We calculate the mean nearest-neighbour distance, minimum direct gap and density of 15 crystals of three elements with LDA, using SIESTA, and collect the results in the table below. The formula fixes the mean atomic mass, so this column is not a calculated result. Volumes from LDA tend to be slightly smaller than measured values, so the densities are slightly too high.

| crystal | structure | mean nearest-neighbour distance (Å) | minimum direct gap (eV) | density (g/cm³) | mean atomic mass (u) |
|---|---|---|---|---|---|
| NaBO2 | I-42d | 1.673 | 6.7 | 3.3 | 16 |
| CaMg2N2 | P-3m1 | 2.194 | 2.3 | 3.0 | 23 |
| LiNbO3 | C2/m | 1.971 | 3.4 | 4.3 | 30 |
| ZrTiO4 | I-4m2 | 1.965 | 2.5 | 4.5 | 34 |
| Ca2In2O5 | Ima2 | 2.113 | 1.1 | 5.2 | 43 |
| Ga2InN3 | P3m1 | 1.959 | 0.6 | 6.6 | 49 |
| MgSn2O3 | P4/nmm | 2.151 | 1.5 | 5.1 | 52 |
| LiBiO3 | R3c | 2.014 | 0.7 | 7.7 | 53 |
| CdSnO3 | R-3 | 2.088 | 1.1 | 7.3 | 56 |
| Mo2SeS3 | P2_1/m | 2.410 | 1.3 | 5.7 | 61 |
| Cd4SeS3 | Pm | 2.498 | 1.0 | 5.3 | 78 |
| GaInSe2 | P3m1 | 2.543 | 0.3 | 5.5 | 86 |
| ZnCd2Se3 | I-4m2 | 2.508 | 0.7 | 5.8 | 88 |
| MgCdTe2 | I-42d | 2.759 | 1.6 | 5.0 | 98 |
| WTeSe | R3m | 2.605 | 1.4 | 9.8 | 130 |

The mean nearest-neighbour distance and the mean atomic mass tend to move together: where the mean nearest-neighbour distance is larger, the mean atomic mass is usually higher too. A case that does not fit is the comparison of CaMg2N2 (mean nearest-neighbour distance 2.194 Å, mean atomic mass 23 u) with Ga2InN3 (mean nearest-neighbour distance 1.959 Å, mean atomic mass 49 u), where the larger mean nearest-neighbour distance is accompanied by a lower mean atomic mass. A further exception appears for Ca2In2O5 and LiBiO3. Although Ca2In2O5 has the larger mean nearest-neighbour distance, with 2.113 Å against 2.014 Å for LiBiO3, the calculation gives Ca2In2O5 a mean atomic mass of 43 u, which is lower than the 53 u of LiBiO3. Among the crystals, MgCdTe2 reaches the largest mean nearest-neighbour distance with 2.759 Å, while NaBO2 shows the smallest mean nearest-neighbour distance with 1.673 Å.